Films with (110) faces: mean nearest-neighbour distance, surface energy and work function

The table lists the mean nearest-neighbour distance, surface energy and work function of 7 films with (110) faces, calculated with PBEsol in GPAW 26.7.0.

| crystal | crystal structure | film | mean nearest-neighbour distance (Å) | surface energy (J/m²) | work function (eV) |
|---|---|---|---|---|---|
| WSiGe(110) | I4mm | 11.5 Å | 2.5545 | 2.3 | 4.41 |
| WMo(110) | CsCl type | 17.8 Å | 2.6823 | 3.4 | 4.71 |
| W(110) | bcc | 8.9 Å | 2.6736 | 3.6 | 4.95 |
| TaP(110) | I4_1md | 4.7 Å | 2.4807 | 2.3 | 4.67 |
| CuAu(110) | P4/mmm | 12.0 Å | 2.6632 | 1.4 | 5.01 |
| LuAlNiRe(110) | F-43m | 8.9 Å | 2.5483 | 1.4 | 3.25 |
| In2Au(110) | antifluorite | 11.5 Å | 2.8121 | 0.7 | 4.40 |

Of all entries, In2Au(110) has the largest mean nearest-neighbour distance (2.8121 Å) and TaP(110) the smallest mean nearest-neighbour distance (2.4807 Å). In this table the work function and the mean nearest-neighbour distance show no clear relation.